**Density, band gap and volume per atom calculated for crystals of three elements**

Here we turn to 14 crystals of three elements, whose density, band gap and volume per atom were calculated with WC. All calculations were made in SIESTA, and the table below sets out the results.

| crystal | structure | density (g/cm³) | band gap (eV) | volume per atom (Å³) |
|---|---|---|---|---|
| KBaI3 | Pnma | 3.93 | 4.06 | 47.0 |
| LaGaO3 | R-3c | 7.19 | 3.48 | 11.9 |
| LaH2F | P6/mmm | 3.87 | 2.28 | 17.1 |
| Zn4Te3S | P-43m | 5.34 | 1.11 | 26.3 |
| ZnCd3Se4 | P-43m | 5.54 | 0.72 | 26.9 |
| Cd4Se3S | P-43m | 5.53 | 0.71 | 27.0 |
| Al2SbP | P3m1 | 3.45 | 0.25 | 24.9 |
| HfWO5 | Pmm2 | 7.44 | 0.19 | 14.1 |
| CaMn4O8 | R-3m | 4.26 | 0.00 | 11.6 |
| NiRuGe2 | P4/mmm | 9.56 | 0.00 | 13.3 |
| ScNbB4 | P6/mmm | 5.33 | 0.00 | 9.4 |
| Co2SiGe | P2_1 | 7.95 | 0.00 | 11.4 |
| CuAg2Sn3 | R-3c | 8.21 | 0.00 | 21.4 |
| TaW2N3 | P-62m | 15.79 | 0.00 | 10.4 |

A larger volume per atom mostly goes together with a larger band gap in this table, although some crystals depart from this. Al2SbP is an exception: its volume per atom is larger than that of LaGaO3 (24.9 Å³ against 11.9 Å³), yet its band gap is smaller, 0.25 eV against 3.48 eV.